# Crystals of two elements: bulk modulus, Young's modulus and elastic constant C44

The following table gathers calculated bulk modulus, Young's modulus and elastic constant C44 for 8 crystals of two elements. The calculations were performed in VASP 6.6.1 at the GAM level.

```
crystal          bulk modulus (GPa)  Young's modulus (GPa)  C44 (GPa)
SnO2 (I-42d)                  17.42                  19.85       8.33
GeO2 (I-42d)                  31.01                  50.37      23.12
GaP (rock salt)               72.13                  82.74      27.31
TiP (rock salt)              130.55                 194.86      49.49
ScP (rock salt)               91.75                 150.55      50.68
HfIr (P4/mmm)                196.15                 198.88     104.82
CO2 (I-42d)                  154.41                 313.67     178.87
VIr (P4/mmm)                 258.03                 360.96     193.54
```

No crystal in the table exceeds VIr in bulk modulus (258.03 GPa), and none falls below SnO2 (17.42 GPa). There is a general tendency for the bulk modulus to be higher in those crystals whose Young's modulus is higher. Compare CO2 with HfIr: the Young's modulus is higher for CO2 (313.67 GPa, against 198.88 GPa), whereas the bulk modulus is lower (154.41 GPa, against 196.15 GPa).